For 7 crystals that contain tellurium, the shear modulus and Poisson's ratio were calculated with PET-OMat-S in UPET, and the table gathers the results.

```
crystal        structure  shear modulus (GPa)  Poisson's ratio
GeTe           rock salt                 28.9            0.182
LiAlTe2            I-42d                 13.4            0.294
NbTe4             P4/mcc                 12.6            0.298
Mg2Zn2Te3S          Pmm2                 17.5            0.314
Hg3SnTe2S2        P4/mmm                 15.4            0.354
CdAg2SnTe2Se2       Ama2                  7.8            0.398
CdNiTe2               Cm                  7.5            0.421
```

Crystals with a higher Poisson's ratio tend to have a lower shear modulus. Mg2Zn2Te3S and LiAlTe2 do not fit the pattern. The Poisson's ratio of Mg2Zn2Te3S, 0.314, is higher than that of LiAlTe2, 0.294, but its shear modulus is higher: 17.5 GPa versus 13.4 GPa. Across the table, shear moduli run from 7.5 GPa for CdNiTe2 to 28.9 GPa for GeTe.